Comparing band gap and effective electron mass across crystals that contain magnesium

This table lists the band gap and effective electron mass of 17 crystals that contain magnesium. The values were calculated with LDA in SIESTA 5.4.2. The structures used here come from an earlier relaxation with PBE. The calculations did not produce the mean atomic mass. It was worked out from the formula. Measured band gaps are usually larger than those from LDA.

```
crystal      structure  band gap (eV)  mean atomic mass (u)  electron mass (mₑ)
BaSrMg4Bi4       P-3m1          0.356                   116                0.03
Mg4Te2SeS       I4/mmm          0.866                    58                0.24
Mg2ScGa3O8          Cm          2.392                    31                0.29
MgZnGe2O6           R3          2.654                    33                0.26
MgZnAl4O8        F-43m          4.355                    23                0.36
Li2MgPbP2O8        P-3          4.653                    31                0.72
Mg8Te3Se4S        P3m1          1.399                    58                0.20
MgZnSi2O6       Pmc2_1          4.446                    24                0.36
MgZnGa4O8        F-43m          2.586                    35                0.24
MgZn7O8             Pm          1.060                    38                0.18
Mg5SeS4            R3m          2.615                    33                0.23
Mg3PN             Pnma          1.562                    24                0.27
MgHfO3          P4/mbm          1.923                    50                0.31
MgZn5O6           P3m1          1.059                    37                0.18
YMg4NbO8           I-4          2.980                    29                0.52
MgHfO3              Cm          3.489                    50                1.56
MgZn3O4           P3m1          1.249                    36                0.20
```

Most crystals with a larger effective electron mass also show a larger band gap. This does not have to hold for every pair. Comparing Mg3PN and Mg5SeS4 shows an exception. The effective electron mass is larger for Mg3PN (0.27 mₑ) than for Mg5SeS4 (0.23 mₑ). The band gap, however, is smaller for Mg3PN (1.562 eV) than for Mg5SeS4 (2.615 eV). MgHfO3 (Cm) has an effective electron mass of 1.56 mₑ. This is the largest effective electron mass in the table. BaSrMg4Bi4 has the smallest effective electron mass, at 0.03 mₑ.